# On the effective electron mass and volume per atom of crystals that contain zinc

The following table contains the effective electron mass and volume per atom of 11 crystals that contain zinc. These values were obtained by calculation with MS2, run in VASP 6.6.1.

| crystal | structure | electron mass (mₑ) | volume per atom (Å³) |
|---|---|---|---|
| MgZnO2 | P4/mmm | 0.23 | 9.533 |
| MgZn2O3 | I4/mmm | 0.23 | 9.602 |
| ZnSiN2 | R3m | 0.23 | 10.400 |
| InGaZnO4 | R3m | 0.19 | 11.657 |
| ZnS | R3m | 0.19 | 19.519 |
| CdZnS2 | P-4m2 | 0.17 | 22.319 |
| ZnSe | R3m | 0.12 | 22.527 |
| Mg2ZnN2 | P-3m1 | 0.12 | 11.184 |
| ZnTe | R3m | 0.11 | 27.963 |
| ZnCdSe2 | P-4m2 | 0.10 | 25.506 |
| ZnCdTe2 | P-4m2 | 0.09 | 31.197 |

Along the series ZnS 0.19 mₑ, ZnSe 0.12 mₑ, ZnTe 0.11 mₑ, where one element was exchanged for its heavier neighbour in the group, the effective electron mass fell throughout. On the whole, where the effective electron mass was larger, the volume per atom was smaller. Compared with Mg2ZnN2, ZnS had a larger effective electron mass, 0.19 mₑ against 0.12 mₑ, and yet a larger volume per atom, 19.519 Å³ against 11.184 Å³, contrary to the tendency. Averaged over the 3 crystals that contain oxygen, the effective electron mass was 0.22 mₑ, and over the remaining ones 0.14 mₑ.